Values of surface energy, work function and density of states near the Fermi level for 8 films with (0001) faces are given below. They were calculated with ABINIT at the PBEsol level.

| crystal | crystal structure | film | surface energy (J/m²) | work function (eV) | DOS within 0.2 eV of the Fermi level (states/eV per atom) |
|---|---|---|---|---|---|
| IrRu2(0001) | CdI2 type | 6.6 Å | 3.0 | 5.21 | 1.001 |
| Rh(0001) | hcp | 6.5 Å | 2.5 | 5.42 | 2.072 |
| Pt2Si3(0001) | P6_3/mmc | 12.0 Å | 1.3 | 4.39 | 0.299 |
| Sc(0001) | hcp | 5.1 Å | 1.3 | 3.41 | 2.987 |
| MgAl2(0001) | CdI2 type | 7.2 Å | 1.0 | 4.11 | 0.603 |
| Ag(0001) | P6_3/mmc | 16.4 Å | 1.0 | 4.57 | 0.290 |
| Li(0001) | R-3m | 7.4 Å | 0.5 | 3.44 | 0.532 |
| Cd(0001) | hcp | 15.9 Å | 0.3 | 4.01 | 0.227 |

Of all crystals listed, Sc(0001) has the highest density of states near the Fermi level (2.987 states/eV per atom) and Cd(0001) the lowest (0.227 states/eV per atom). A higher surface energy tends to go with a higher density of states near the Fermi level. This is a tendency, not a strict rule. Compare IrRu2(0001) with Sc(0001). The surface energy is 3.0 J/m² for IrRu2(0001) and 1.3 J/m² for Sc(0001). The density of states near the Fermi level is 1.001 states/eV per atom for IrRu2(0001) and 2.987 states/eV per atom for Sc(0001), so IrRu2(0001) has the lower density of states near the Fermi level despite its higher surface energy.